For this report I calculated the band gaps of 9 crystals of space group Cm that contain tellurium with PBEsol, using GPAW 26.7.0, and the results are collected in the table. The crystal structures used here had already been relaxed with PBE. Unlike the other columns, the mean atomic mass comes from the formula and not from the calculations.

| crystal | band gap (eV) | mean atomic mass (u) |
|---|---|---|
| Mg2Cd3Te4Se | 0.990 | 97.5 |
| Zn3Te2S | 0.511 | 80.6 |
| Zn3Be2Te3S2 | 0.415 | 66.1 |
| InGe2SbTe5 | 0.245 | 113.3 |
| Ge2SnTe2Se | 0.203 | 99.7 |
| Bi2Sb2Te3Se3 | 0.182 | 128.1 |
| Ge2Sb2Te5 | 0.000 | 114.1 |
| GeSnSb2Te5 | 0.000 | 119.2 |
| Bi4Sb4Te3Se3 | 0.000 | 138.8 |

The 5 crystals that contain antimony have a mean band gap of 0.085 eV, while the others have a mean of 0.530 eV. Crystals with a larger band gap mostly have a lower mean atomic mass, though this is a tendency and not a strict rule. For Mg2Cd3Te4Se and Zn3Be2Te3S2, the relation is reversed. The band gap of Mg2Cd3Te4Se is larger (0.990 eV against 0.415 eV), but its mean atomic mass is higher (97.5 u against 66.1 u). Band gaps calculated with PBEsol are usually smaller than measured ones.